## Density, lattice parameter a and Fermi velocity of crystals of the CsCl type

Below are calculated values of density, lattice parameter a and Fermi velocity for 8 crystals of the CsCl type. The calculations used PBEsol in CP2K.

| crystal | density (g/cm³) | a (Å) | mean Fermi velocity (×10⁵ m/s) |
|---|---|---|---|
| NiSi | 6.47 | 2.8137 | 6.91 |
| NiGe | 8.37 | 2.9646 | 6.38 |
| NiSn | 8.86 | 3.2154 | 5.93 |
| ZrRu | 9.36 | 3.2435 | 7.04 |
| ZrPt | 13.04 | 3.3157 | 5.78 |
| LuZn | 9.84 | 3.4359 | 4.08 |
| MgSc | 2.50 | 3.5838 | 3.35 |
| NaHg | 7.84 | 3.6180 | 11.03 |

- The density ranges from 2.50 g/cm³ for MgSc to 13.04 g/cm³ for ZrPt.
- In this set, the Fermi velocity does not follow the density in any clear way.
- In the series NiSi 6.47 g/cm³, NiGe 8.37 g/cm³, NiSn 8.86 g/cm³, one element moves down its group of the periodic table. The density rises at each step.